For 10 crystals that contain tellurium, we calculated the minimum direct gaps with LDA as implemented in GPAW. Structural relaxation was carried out earlier with a separate method, rev-vdW-DF2. The mean atomic mass follows from the formula alone and does not come from the calculations.

| crystal | minimum direct gap (eV) | mean atomic mass (u) |
|---|---|---|
| WMoTeS3 (P3m1) | 1.2 | 83.93 |
| Ge2Bi3SbTe8 (Pm) | 0.4 | 136.77 |
| PbBi2Sb2Te7 (P3m1) | 0.2 | 146.82 |
| Ge2Sn2TeS3 (Pm) | 0.5 | 75.81 |
| SnBi2Sb2Te7 (P3m1) | 0.2 | 139.45 |
| Ge2Sn2TeSe2S (Pm) | 0.4 | 87.54 |
| WMoTe4 (Pmmn) | 0.8 | 131.70 |
| W2Te2SeS (P3m1) | 0.4 | 122.32 |
| Ge8Te2Se5S (Pm) | 0.6 | 78.95 |
| GeBi2Sb2Te7 (P3m1) | 0.2 | 135.61 |

In most cases, the crystals with the higher mean atomic mass have the smaller minimum direct gap. A departure from this pattern appears for WMoTeS3 and Ge2Sn2TeS3. The mean atomic mass is higher for WMoTeS3 (83.93 u) than for Ge2Sn2TeS3 (75.81 u), yet the minimum direct gap is larger for WMoTeS3 (1.2 eV) than for Ge2Sn2TeS3 (0.5 eV). The comparison of WMoTe4 with Ge2Sn2TeSe2S also departs from the tendency. The mean atomic mass is 131.70 u for WMoTe4 and 87.54 u for Ge2Sn2TeSe2S, so it is higher for WMoTe4. The minimum direct gap of WMoTe4, 0.8 eV, is nonetheless larger than the 0.4 eV obtained for Ge2Sn2TeSe2S. The mean minimum direct gap is 0.8 eV among the 3 crystals that contain tungsten and 0.4 eV among the others.